Crystals of three elements: band gap, volume per atom, formation energy and effective electron mass

Here we have calculated the band gap, volume per atom, formation energy and effective electron mass for 12 crystals of three elements, using r2SCAN as the method and VASP as the program, and collected the results in a table.

| crystal | structure | band gap (eV) | volume per atom (Å³) | formation energy (eV/atom) | electron mass (mₑ) |
|---|---|---|---|---|---|
| LiZnF3 | Pnma | 4.857 | 10.160 | -2.8162 | 0.555 |
| TlGeI3 | R3m | 1.091 | 43.639 | -0.5926 | 0.334 |
| TaRuBi | half-Heusler | 0.822 | 20.562 | -0.0587 | 0.204 |
| Ti3SiO8 | P3m1 | 3.820 | 22.326 | -3.1622 | 1.312 |
| BaSrGe | half-Heusler | 0.357 | 40.506 | -0.6093 | 1.096 |
| BaTiS3 | P3m1 | 0.905 | 23.739 | -1.5665 | 1.042 |
| GeSnO4 | R-3m | 2.809 | 24.554 | -1.5034 | 0.327 |
| Ba2NF | P-3m1 | 1.829 | 22.172 | -1.9999 | 0.644 |
| Ge8Te5Se3 | Cm | 0.385 | 26.344 | -0.0792 | 0.325 |
| CsMgBi | P4/nmm | 0.982 | 38.626 | -0.6300 | 0.115 |
| Al5BN6 | R3 | 5.128 | 9.566 | -1.4970 | 0.353 |
| Al5InN6 | Cm | 3.187 | 11.173 | -1.3760 | 0.300 |

In most cases, the crystal with the larger band gap of a pair is also the one whose formation energy is lower, so one property tends to fall as the other rises. The comparison of Al5BN6 with Ba2NF goes against the trend. Although Al5BN6 has the larger band gap of the two, 5.128 eV rather than 1.829 eV, its formation energy is higher: -1.4970 eV/atom against -1.9999 eV/atom. Reading down the column, we find that the band gap is largest for Al5BN6, at 5.128 eV, and smallest for BaSrGe, at 0.357 eV.